For 12 crystals of four elements the minimum direct gaps were computed with LDA, using GPAW, and the results are listed below. The atomic positions and cell shapes were taken from a prior PBE relaxation. Unlike the other columns, the mean atomic mass does not depend on the calculations. It is given by the formula.

```
crystal             mean atomic mass (u)  minimum direct gap (eV)
GaBPN (P3m1)                          31                      0.4
KZrCuS3 (Cmcm)                        48                      0.5
ScGa2InN4 (P3m1)                      44                      1.1
ZrHfGe2O6 (P4/mmm)                    51                      1.4
Cs3Ta2NbO9 (P-3m1)                    67                      1.6
Al5GaAsP5 (Cm)                        36                      1.7
ZrHfSn2O6 (P4/mmm)                    60                      1.7
ScAlB2N4 (Pm)                         19                      1.8
Ba2SrTi3O9 (P-3m1)                    43                      1.9
Zr2SnPbO6 (P4/mmm)                    60                      2.0
Li2TaSbO6 (P4/m)                      41                      2.4
ZrHfGe2O8 (I-4)                       45                      3.9
```

ZrHfGe2O8 has the largest minimum direct gap, at 3.9 eV, while GaBPN has the smallest, at 0.4 eV. In this table there is no clear relation between the mean atomic mass and the minimum direct gap. The 7 crystals that contain oxygen have a mean minimum direct gap of 2.1 eV, while the rest average 1.1 eV.